# Films with (11-20) faces that contain antimony: surface energy, density of states near the Fermi level and work function

This table holds calculated surface energy, density of states near the Fermi level and work function for 20 films with (11-20) faces that contain antimony. The method is PBE, the program VASP.

| crystal | crystal structure | film | surface energy (J/m²) | DOS within 0.2 eV of the Fermi level (states/eV per atom) | work function (eV) |
|---|---|---|---|---|---|
| ZnInNiSb(11-20) | P3m1 | 8.5 Å | 0.753 | 0.63 | 4.4 |
| NaCu4Sb2(11-20) | R-3m | 10.7 Å | 0.591 | 0.40 | 4.2 |
| AlBSb2(11-20) | R3m | 6.1 Å | 0.351 | 0.26 | 4.1 |
| FeSb(11-20) | NiAs type | 8.0 Å | 1.189 | 1.28 | 4.5 |
| Ga2SbP(11-20) | R-3m | 5.6 Å | 0.510 | 0.58 | 4.2 |
| CdSnSb2(11-20) | R3m | 7.1 Å | 0.342 | 0.55 | 4.7 |
| TiMnSb2(11-20) | P-3m1 | 8.0 Å | 0.974 | 0.71 | 4.4 |
| PtSb(11-20) | NiAs type | 6.3 Å | 0.693 | 0.59 | 4.7 |
| CrSb(11-20) | NiAs type | 8.0 Å | 1.020 | 0.56 | 4.6 |
| WMoSb2(11-20) | P-6m2 | 3.6 Å | 1.387 | 1.73 | 4.7 |
| ZnSiSb2(11-20) | P3m1 | 6.5 Å | 0.274 | 0.59 | 4.8 |
| Cd2AgAuSb2(11-20) | R3m | 9.4 Å | 0.438 | 0.35 | 4.3 |
| Ti4InSbC2(11-20) | P-6m2 | 4.8 Å | 1.853 | 0.71 | 4.0 |
| InSb2P3(11-20) | P-6m2 | 7.0 Å | 0.139 | 0.30 | 4.5 |
| ScSb3Te2Se(11-20) | R3m | 6.2 Å | 0.112 | 0.42 | 4.6 |
| Mn2BiSb(11-20) | P-6m2 | 4.2 Å | 0.612 | 0.69 | 4.3 |
| NiPdBiSb(11-20) | P3m1 | 6.2 Å | 0.783 | 0.75 | 4.4 |
| LaYSb2(11-20) | R-3m | 6.8 Å | 1.016 | 0.54 | 3.7 |
| Sb(11-20) | R-3m | 4.4 Å | 0.241 | 0.31 | 4.3 |
| In2SbAs(11-20) | R-3m | 6.2 Å | 0.461 | 0.70 | 4.1 |

WMoSb2(11-20) has the highest density of states near the Fermi level, 1.73 states/eV per atom, and AlBSb2(11-20) the lowest, 0.26 states/eV per atom. In most cases, the crystals with the higher density of states near the Fermi level also have the higher surface energy. Against this tendency, In2SbAs(11-20) has a higher density of states near the Fermi level than LaYSb2(11-20) (0.70 states/eV per atom against 0.54 states/eV per atom) and yet a lower surface energy (0.461 J/m² against 1.016 J/m²). ZnSiSb2(11-20) and NaCu4Sb2(11-20) also run against the tendency, since the density of states near the Fermi level is higher for ZnSiSb2(11-20) (0.59 states/eV per atom against 0.40 states/eV per atom) but the surface energy of ZnSiSb2(11-20) (0.274 J/m²) is lower than that of NaCu4Sb2(11-20) (0.591 J/m²). The density of states near the Fermi level hardly differs between Ti4InSbC2(11-20) (0.71 states/eV per atom) and In2SbAs(11-20) (0.70 states/eV per atom), while the surface energy does (1.853 J/m² against 0.461 J/m²).